Films with (111) faces: surface energy and net spin moment per atom

The 12 films with (111) faces in the table come with their surface energy and net spin moment per atom. These are PBEsol results from Quantum ESPRESSO.

| crystal | crystal structure | film | surface energy (J/m²) | net moment per atom (μB) |
|---|---|---|---|---|
| MnBe3(111) | Cu3Au type | 9.3 Å | 2.7 | 0.1 |
| TiCo3(111) | Cu3Au type | 6.1 Å | 2.6 | 0.8 |
| FeCo3(111) | Cu3Au type | 6.0 Å | 2.5 | 1.9 |
| Co(111) | fcc | 10.0 Å | 2.5 | 1.7 |
| MnNi3(111) | Cu3Au type | 6.1 Å | 2.5 | 1.3 |
| Ni(111) | fcc | 6.0 Å | 2.3 | 0.7 |
| Fe3Pt(111) | Cu3Au type | 8.5 Å | 2.3 | 2.2 |
| VPt3(111) | Cu3Au type | 8.9 Å | 2.0 | 0.2 |
| MnPt3(111) | Cu3Au type | 8.9 Å | 2.0 | 1.1 |
| Co3Au(111) | Cu3Au type | 6.3 Å | 1.8 | 1.3 |
| Fe3Ge(111) | Cu3Au type | 6.2 Å | 1.8 | 1.7 |
| CrAu3(111) | Cu3Au type | 7.0 Å | 1.1 | 1.1 |

The surface energy does not follow the net spin moment per atom in any obvious way. The largest net spin moment per atom in the table belongs to Fe3Pt(111), at 2.2 μB. The smallest belongs to MnBe3(111), at 0.1 μB. The 3 crystals that contain iron have a mean net spin moment per atom of 1.9 μB. The others average 0.9 μB.